Values of band gaps for 10 crystals that contain lead are given below. They were computed with GPAW using WC. All structures had been relaxed beforehand using PBEsol. The mean atomic mass is not a calculated result. It follows from the chemical formula.

```
crystal        structure  mean atomic mass (u)  band gap (eV)
ScNbPb2O6           Amm2                 64.83          2.630
TaPb2AsO6           Pmm2                 76.63          0.000
HgSnPbS3            P3m1                103.78          0.000
NiPdPb            P4/nmm                124.10          0.000
SrZr2PbO6           Pmm2                 57.33          3.357
TlPbI3              Cmcm                158.46          1.915
ZnCdCu4Pb2Te8       Amm2                116.70          0.000
Sn3PbTe4           Pm-3m                134.22          0.000
CaZr2PbO6         P4/mmm                 52.57          3.099
PbTiO3               R3m                 60.61          2.028
```

Mean atomic mass and band gap tend to move in opposite directions across the table. One exception: mean atomic mass is 158.46 u for TlPbI3 and 76.63 u for TaPb2AsO6, while band gap is 1.915 eV for TlPbI3 and 0.000 eV for TaPb2AsO6, so the band gap of TlPbI3 is larger despite its higher mean atomic mass. Crystals that contain oxygen (5 entries) have a mean band gap of 2.223 eV, the others one of 0.383 eV. With WC, calculated band gaps tend to be smaller than those measured.